The following table summarises ionisation energy, minimum direct gap and electron affinity for 9 sheets that contain selenium. The values were computed in PySCF at the PBE level. The crystal structures had been relaxed beforehand with PBE+D3(BJ).

```
crystal            form  ionisation energy (eV)  minimum direct gap (eV)  electron affinity (eV)
ZrHfSe4    single layer                   5.632                    0.438                     5.2
Hf3SeS5    single layer                   6.368                    1.783                     5.2
In2SeS         2 layers                   5.838                    1.242                     4.6
BiSbTe2Se      2 layers                   4.985                    0.539                     4.5
PtSe2          2 layers                   4.708                    0.831                     4.4
Mo2Se3S        2 layers                   5.302                    1.335                     4.1
WMoSe4         3 layers                   4.942                    1.222                     4.0
MoSe2          2 layers                   5.046                    1.522                     3.9
WSe2           4 layers                   4.736                    1.619                     3.7
```

If the table is divided, the 3 crystals that contain molybdenum give a mean electron affinity of 4.0 eV, and the others give 4.6 eV. On the whole, the ionisation energy is higher where the electron affinity is larger, although the tendency is not strict.

The tendency does not hold for PtSe2 compared with MoSe2. With electron affinity values of 4.4 eV and 3.9 eV, their ionisation energies are 4.708 eV and 5.046 eV, so the ionisation energy of PtSe2 is lower. A further exception is found for BiSbTe2Se and Mo2Se3S: BiSbTe2Se has the larger electron affinity (4.5 eV against 4.1 eV), yet its ionisation energy is lower (4.985 eV against 5.302 eV).